**Calculated formation energy, effective hole mass, mean nearest-neighbour distance and effective electron mass of crystals that contain selenium**

The following table contains calculated formation energy, effective hole mass, mean nearest-neighbour distance and effective electron mass for 9 crystals that contain selenium. The calculations used PBEsol as implemented in VASP.

| crystal | formation energy (eV/atom) | hole mass (mₑ) | mean nearest-neighbour distance (Å) | electron mass (mₑ) |
|---|---|---|---|---|
| La8Se3S3N4 (Pm) | −1.93 | 1.06 | 2.5698 | 0.87 |
| MgAl2Se2S2 (C2) | −1.07 | 1.16 | 2.3310 | 0.50 |
| Mg2TeSe (Cm) | −1.00 | 0.54 | 2.6318 | 0.19 |
| Na10In2Se7S (Pm) | −0.97 | 0.49 | 2.7106 | 0.21 |
| K6NbAsSe8 (R3) | −0.92 | 1.22 | 2.7049 | 0.55 |
| Mg3Cd4Te6Se (Cm) | −0.60 | 0.27 | 2.7393 | 0.12 |
| Al2CdTe2Se2 (Ama2) | −0.53 | 0.28 | 2.5079 | 0.21 |
| ZnCdTeSe (Pmm2) | −0.47 | 0.14 | 2.5636 | 0.06 |
| Cd5PbTeSe3S2 (Cm) | −0.47 | 0.65 | 2.6081 | 0.24 |

Mg3Cd4Te6Se has the largest mean nearest-neighbour distance in the table, 2.7393 Å. The smallest value, 2.3310 Å, belongs to MgAl2Se2S2. The values show no systematic dependence of the effective electron mass on the mean nearest-neighbour distance. Na10In2Se7S and K6NbAsSe8 have nearly the same mean nearest-neighbour distance (2.7106 Å and 2.7049 Å) but clearly different values of effective electron mass (0.21 mₑ and 0.55 mₑ).